Calculated density and volume per atom of 9 elemental crystals (PBEsol, the unnamed code).

| crystal | structure | density (g/cm³) | volume per atom (Å³) |
|---|---|---|---|
| Pt | I4_1/amd | 19.7 | 16.5 |
| Hg | R-3m | 13.9 | 23.9 |
| Co | Fd-3m | 8.9 | 11.0 |
| Sb | I4_1/amd | 7.1 | 28.4 |
| Te | I4_1/amd | 6.9 | 30.7 |
| Se | Pm-3n | 6.7 | 19.6 |
| Ge | Pm-3m | 6.4 | 19.0 |
| Sr | Pm-3n | 2.8 | 52.5 |
| Sr | I4/mcm | 2.6 | 55.8 |

As the density rises, the volume per atom mostly falls. Sb is an exception: its density is higher than that of Ge (7.1 g/cm³ against 6.4 g/cm³), yet its volume per atom is larger (28.4 Å³ against 19.0 Å³). Heavier atoms make Sb denser than Ge, although its volume per atom is larger. The mean atomic masses are 121.8 u and 72.6 u. At 19.7 g/cm³, the density of Pt is the highest density in the table. At 2.6 g/cm³, that of Sr (I4/mcm) is the lowest density.